This table gives calculated defect formation energy, outward shift of the neighbours and density of states near the Fermi level for 11 point defects in crystals that contain silver. The calculations used r2SCAN and were run in the unnamed code.

| crystal | crystal structure | defect | defect formation energy (eV) | mean outward shift of neighbours (Å) | DOS within 0.4 eV of the Fermi level (states/eV per atom) |
|---|---|---|---|---|---|
| Ag2F | CdI2 type | Ag vacancy, cell of 26 atoms | -0.567 | 0.059 | 0.105 |
| Ag5Pb2O6 | P-31m | Ag-on-Pb antisite, cell of 26 atoms | 3.023 | 0.039 | 0.145 |
| Li2In2Ag | R3m | Li vacancy (8-fold site), cell of 34 atoms | 0.587 | -0.230 | 0.226 |
| Mg2ZnAg | Heusler | Zn-on-Mg antisite, cell of 32 atoms | 0.404 | -0.082 | 0.248 |
| Ag3Au | I4/mmm | Ag vacancy (site 1 of 2), cell of 31 atoms | 0.803 | -0.041 | 0.257 |
| AgAu7 | Fm-3m | Ag vacancy, cell of 31 atoms | 0.630 | -0.047 | 0.267 |
| Mg4Ag3Au | Im-3m | Mg-on-Ag antisite, cell of 64 atoms | 0.422 | 0.084 | 0.275 |
| Ag2Te | P2_1/c | Ag vacancy (8-fold site), cell of 23 atoms | 0.276 | -0.026 | 0.298 |
| In3Cu8Ag | R3m | In vacancy (next to 1 Ag, 12 Cu and 3 In), cell of 35 atoms | 1.062 | -0.053 | 0.345 |
| Ag3BiTe4 | C2/m | Te vacancy (next to 4 Ag and 2 Bi), cell of 23 atoms | 0.952 | 0.045 | 0.353 |
| CuAg2Mo2 | I4mm | Ag-on-Cu antisite, cell of 25 atoms | 0.567 | 0.057 | 0.688 |

No clear relation between the outward shift of the neighbours and the defect formation energy is apparent in this table. Among these crystals, the Mg-on-Ag antisite in Mg4Ag3Au shows the largest outward shift of the neighbours (0.084 Å), while the Li vacancy in Li2In2Ag shows the smallest (-0.230 Å).

Only neutral defects are treated, and the energies assume exchange of atoms with the pure elements.